Summary: Debye temperature, density and elastic constant C12 of crystals of space group P3m1

The table lists the Debye temperature, density and elastic constant C12 of 13 crystals of space group P3m1, which I calculated with MACE-MPA-0 in MACE.

\begin{tabular}{lrrr}
\hline
crystal & elastic Debye temperature (K) & density (g/cm³) & C12 (GPa) \\
\hline
NiRh2Ru & 455.8 & 11.396 & 197.16 \\
Al2CuPt2 & 267.7 & 10.499 & 117.75 \\
TaNbSi & 217.5 & 9.697 & 110.62 \\
NiRu2SiGe2 & 152.9 & 9.098 & 207.33 \\
FeCo2Ni & 415.6 & 8.559 & 144.48 \\
LaEuO3 & 300.0 & 7.071 & 95.92 \\
ZrHfTiSe6 & 288.3 & 6.833 & 54.35 \\
TiNbVN3 & 671.0 & 6.702 & 161.83 \\
ZnCdHgSe3 & 171.3 & 6.033 & 32.26 \\
BaGaGeH & 266.5 & 5.385 & 23.86 \\
InAlN2 & 489.0 & 5.360 & 101.82 \\
BaZn2AsP & 271.8 & 5.232 & 31.84 \\
MgGeN2 & 577.1 & 4.150 & 83.29 \\
\hline
\end{tabular}

- At the top of the range in density is NiRh2Ru with 11.396 g/cm³, at the bottom MgGeN2 with 4.150 g/cm³.
- In general, where the elastic constant C12 is higher, the density tends to be higher too.
- This does not hold for TiNbVN3 and TaNbSi. With 161.83 GPa against 110.62 GPa, TiNbVN3 has the higher elastic constant C12, yet its density is lower: 6.702 g/cm³ against 9.697 g/cm³.
- I also see the tendency broken for InAlN2 against ZrHfTiSe6. With 101.82 GPa, InAlN2 has a higher elastic constant C12 than ZrHfTiSe6 (54.35 GPa), while its density (5.360 g/cm³) is lower than that of ZrHfTiSe6 (6.833 g/cm³).
- Taking the 3 crystals that contain nickel separately, I get a mean density of 9.684 g/cm³. The other crystals average 6.696 g/cm³.